Below are the maximum zone-centre phonon frequency without LO shift and formation energy of 8 crystals that contain phosphorus. All values come from rVV10 calculations run in the unnamed plane-wave code.

| crystal | structure | max. phonon at Γ, no LO shift (cm⁻¹) | formation energy (eV/atom) |
|---|---|---|---|
| B2PN | P-6m2 | 1322.18 | 0.0999 |
| Sb2P2S3 | R-3m | 408.47 | 0.0983 |
| GaAsP2Te6 | R3 | 363.01 | 0.0760 |
| As3PTe6 | Pm | 246.79 | 0.0447 |
| BP | P6_3/mmc | 953.14 | -0.0730 |
| Bi5PTe3Se3 | P3m1 | 236.19 | -0.2311 |
| PH2SeC8F3 | P-1 | 3150.17 | -0.3114 |
| FePS3 | C2/m | 526.17 | -0.3351 |

In this table, maximum zone-centre phonon frequency without LO shift and formation energy show no clear relation to each other. Ranked by maximum zone-centre phonon frequency without LO shift, PH2SeC8F3 stands at the top with 3150.17 cm⁻¹ and Bi5PTe3Se3 at the bottom with 236.19 cm⁻¹. Taking the 3 crystals that contain tellurium separately, their mean maximum zone-centre phonon frequency without LO shift is 282.00 cm⁻¹, and that of the others 1272.03 cm⁻¹.

From calculations of this kind alone, it cannot be said whether every one of these crystals can be made. Some exist only on paper.